# Calculated formation energy and net spin moment per atom of crystals that contain oxygen

For 10 crystals that contain oxygen, the table gives formation energy and net spin moment per atom as calculated with PBE+U in VASP 6.6.1.

\begin{tabular}{lrrr}
\hline
crystal & structure & formation energy (eV/atom) & net moment per atom (μB) \\
\hline
VTlCdO4 & Cmcm & -1.835 & 0.00 \\
Ba2MnAs2O8 & C2/m & -2.451 & 0.00 \\
CsV3O8 & P2\_1/m & -2.382 & 0.00 \\
NaV6O15F & Amm2 & -2.223 & 0.00 \\
Li2Ta2Co2O9 & P-3c1 & -2.418 & 0.00 \\
Li4V3Zn3O12 & F222 & -2.139 & 0.04 \\
Rb2V2NiO7 & P2\_12\_12 & -2.225 & 0.17 \\
NaCrAlO4 & P2\_13 & -2.466 & 0.29 \\
NaNi2SbO4 & P4/nmm & -1.395 & 0.50 \\
V2Cr3O8 & P2\_1 & -2.330 & 0.92 \\
\hline
\end{tabular}

Here the formation energy says little about the net spin moment per atom.